This table gives calculated values of densities of states near the Fermi level for 10 crystals of space group P3m1. The calculations were done with LDA in FLEUR. The crystal structures used here had already been relaxed with PBEsol, which is a different method. Bear in mind that the mean atomic mass needs no calculation of this kind, since it comes straight from the formula.

```json
[
  {"crystal": "NbVN2", "mean atomic mass (u)": 43.0, "DOS within 0.2 eV of the Fermi level (states/eV per atom)": 0.54},
  {"crystal": "MgNiCu", "mean atomic mass (u)": 48.8, "DOS within 0.2 eV of the Fermi level (states/eV per atom)": 0.61},
  {"crystal": "Hf2TiC2N", "mean atomic mass (u)": 73.8, "DOS within 0.2 eV of the Fermi level (states/eV per atom)": 0.21},
  {"crystal": "AlWAsC", "mean atomic mass (u)": 74.4, "DOS within 0.2 eV of the Fermi level (states/eV per atom)": 0.54},
  {"crystal": "Al3CuIrMo3", "mean atomic mass (u)": 78.1, "DOS within 0.2 eV of the Fermi level (states/eV per atom)": 0.55},
  {"crystal": "NiCuSn", "mean atomic mass (u)": 80.3, "DOS within 0.2 eV of the Fermi level (states/eV per atom)": 0.56},
  {"crystal": "CuAg2Ru", "mean atomic mass (u)": 95.1, "DOS within 0.2 eV of the Fermi level (states/eV per atom)": 0.81},
  {"crystal": "Fe2Co5Pt3", "mean atomic mass (u)": 99.2, "DOS within 0.2 eV of the Fermi level (states/eV per atom)": 1.31},
  {"crystal": "TaWSiC", "mean atomic mass (u)": 101.2, "DOS within 0.2 eV of the Fermi level (states/eV per atom)": 0.60},
  {"crystal": "NiAuPdGe", "mean atomic mass (u)": 108.7, "DOS within 0.2 eV of the Fermi level (states/eV per atom)": 0.62}
]
```

The density of states near the Fermi level ranges from 0.21 states/eV per atom for Hf2TiC2N up to 1.31 states/eV per atom for Fe2Co5Pt3. As a rule, crystals with a higher density of states near the Fermi level also have a higher mean atomic mass, though there are exceptions.

Not every pair follows this. The mean atomic mass of MgNiCu (48.8 u) is lower than that of Al3CuIrMo3 (78.1 u), even though MgNiCu has a higher density of states near the Fermi level, 0.61 states/eV per atom against 0.55 states/eV per atom. The mean density of states near the Fermi level is 0.45 states/eV per atom for the 3 crystals that contain carbon, and 0.71 states/eV per atom for those that do not. Compare MgNiCu with NiAuPdGe. Their density of states near the Fermi level is almost identical, at 0.61 states/eV per atom and 0.62 states/eV per atom, yet the mean atomic mass is 48.8 u for MgNiCu and 108.7 u for NiAuPdGe.

Calculations of this kind do not tell us whether all of these crystals can actually be made, and some exist only on paper.